Volume per atom, density of states near the Fermi level and density of crystals that contain silver

Calculations with LDA in CP2K 2026.2 supply the volume per atom, density of states near the Fermi level and density of 8 crystals that contain silver, which the following table sets side by side. The mean atomic mass does not come from the calculations. It follows directly from the chemical formula.

| crystal | mean atomic mass (u) | volume per atom (Å³) | DOS within 0.2 eV of the Fermi level (states/eV per atom) | density (g/cm³) |
|---|---|---|---|---|
| CoAg2Sn (P4/nmm) | 98.3 | 15.66 | 0.47 | 10.4 |
| In2NiCu2Ag3 (R3m) | 92.4 | 15.22 | 0.30 | 10.1 |
| NiCu4AgSn2 (Pm) | 82.3 | 14.01 | 0.38 | 9.8 |
| InAg (P-3m1) | 111.3 | 19.94 | 0.33 | 9.3 |
| AgAsSe2 (R-3m) | 85.2 | 20.14 | 0.20 | 7.0 |
| ScAg (CsCl type) | 76.4 | 18.68 | 0.85 | 6.8 |
| Zr2CuAgSi4 (P-4m2) | 58.3 | 15.53 | 0.39 | 6.2 |
| Al3Ag (P4/mmm) | 47.2 | 15.79 | 0.33 | 5.0 |

The density ranges from 5.0 g/cm³ for Al3Ag up to 10.4 g/cm³ for CoAg2Sn. Where the density is higher, the mean atomic mass tends to be higher too.

Compare In2NiCu2Ag3 with InAg. The density is higher for In2NiCu2Ag3, 10.1 g/cm³ against 9.3 g/cm³, and still the mean atomic mass of In2NiCu2Ag3 is lower: 92.4 u against 111.3 u. Extra space outweighs the extra mass. Each atom of InAg takes up 19.94 Å³, each atom of In2NiCu2Ag3 only 15.22 Å³, so InAg ends up less dense despite its heavier atoms, because density is mean atomic mass over volume per atom.